This section reports the cohesive energies of 12 crystals with the zinc-blende structure. The values were calculated with VASP, using RPA@HF. These calculations start from structures relaxed with a different method, AFQMC. The mean atomic mass in the table is not a calculated result but follows from the chemical formula.

```
crystal  mean atomic mass (u)  cohesive energy (eV/atom)
CdSe                       96                        2.3
GaSb                       96                        2.7
GaAs                       72                        3.0
BeTe                       68                        3.3
GaP                        50                        3.4
MgS                        28                        3.8
BeSe                       44                        3.9
BAs                        43                        4.3
SnC                        65                        4.3
BeS                        21                        4.4
BeO                        13                        6.0
SiC                        20                        6.1
```

Of the crystals listed, SiC has the highest cohesive energy, 6.1 eV/atom, and CdSe has the lowest cohesive energy, 2.3 eV/atom. When the crystals are compared in pairs, the one with the higher cohesive energy usually has the lower mean atomic mass. A counterexample is SnC, whose cohesive energy (4.3 eV/atom) is higher than that of MgS (3.8 eV/atom) but whose mean atomic mass (65 u) is higher than the value for MgS (28 u).